The table below lists the distance to the site's neighbours, change in volume per atom and density of states near the Fermi level of 6 point defects in crystals that contain palladium, calculated with rVV10 in the unnamed code.

| crystal | crystal structure | defect | mean distance to neighbours (Å) | change in volume (%) | DOS within 0.4 eV of the Fermi level (states/eV per atom) |
|---|---|---|---|---|---|
| Nb2PdSe2S4 | C2/m | Al-doped, cell of 45 atoms | 2.4091 | 0.5 | 0.19 |
| PdPt5Se12 | C2/m | As-doped, cell of 36 atoms | 2.5327 | -0.7 | 0.27 |
| PdS2 | Pbca | Br-doped, cell of 24 atoms | 2.6630 | 1.5 | 0.26 |
| Pd2Se3S | P2_1 | 8.33% Bi | 2.7342 | -4.8 | 0.56 |
| PdSe2 | Pa-3 | 6.25% Bi | 2.7630 | 1.7 | 0.56 |
| TaNbPdSe6 | Cm | Sb-doped, cell of 45 atoms | 2.9453 | 0.4 | 0.28 |

In general, where the density of states near the Fermi level is higher, the distance to the site's neighbours is larger too, with some exceptions. Pd2Se3S with 8.33% Bi and Sb-doped TaNbPdSe6 go against this: Pd2Se3S with 8.33% Bi has a density of states near the Fermi level of 0.56 states/eV per atom and Sb-doped TaNbPdSe6 one of 0.28 states/eV per atom, but the distance to the site's neighbours is 2.7342 Å for Pd2Se3S with 8.33% Bi and 2.9453 Å for Sb-doped TaNbPdSe6, so that of Pd2Se3S with 8.33% Bi is smaller.